### Density, volume per atom and formation energy across a set of crystals that contain palladium

Using GPAW 26.7.0 with PBE+D3(BJ), the density, volume per atom and formation energy were calculated for 16 crystals that contain palladium, and the results are gathered in the table.

```
crystal,density (g/cm³),volume per atom (Å³),formation energy (eV/atom)
PdS2 (CdI2 type),5.704,16.6,-0.31
PdS2 (Pa-3),5.568,17.0,-0.36
TaNbPdS6 (Cm),5.694,18.6,-0.96
Ta2PdS6 (C2/m),6.528,18.7,-0.96
Ta2PdSe2S4 (C2/m),7.136,19.5,-0.86
Nb2PdSe3S3 (Cm),5.828,19.8,-0.82
Pd3TeSe5 (P3m1),7.770,20.0,-0.30
Ta2PdSe3S3 (Cm),7.389,20.0,-0.82
PdS2 (P6_3/mmc),4.686,20.1,0.01
Ta2PdSe4S2 (C2/m),7.621,20.5,-0.76
PdTeSe (P3m1),8.126,21.3,-0.33
PdPtTe2Se2 (Pm),9.183,21.5,-0.36
PdTe2 (CdI2 type),8.451,23.7,-0.35
HfPd2Te4Se2 (P3m1),8.217,23.8,-0.46
HfPdTe2Se2 (Pm),8.088,23.9,-0.62
PdBi2 (I4/mmm),12.097,24.0,-0.24
```

- At one end of the range sits PdBi2, with a density of 12.097 g/cm³. At the other end is PdS2 (P6_3/mmc), with 4.686 g/cm³.
- The density and the volume per atom tend to rise together, with a higher density generally accompanied by a larger volume per atom.
- Ta2PdS6 does not fit this tendency: its density is higher than that of PdS2 (P6_3/mmc) (6.528 g/cm³ against 4.686 g/cm³), yet its volume per atom is smaller (18.7 Å³ against 20.1 Å³).
- A useful relation throughout is that density equals mean atomic mass over volume per atom. Taking the mass in u and the volume in Å³, a factor of 1.6605 converts the result to g/cm³.
- Taken as a group, the 9 crystals that contain sulfur show a mean density of 6.239 g/cm³. For the remaining crystals the mean is 8.847 g/cm³.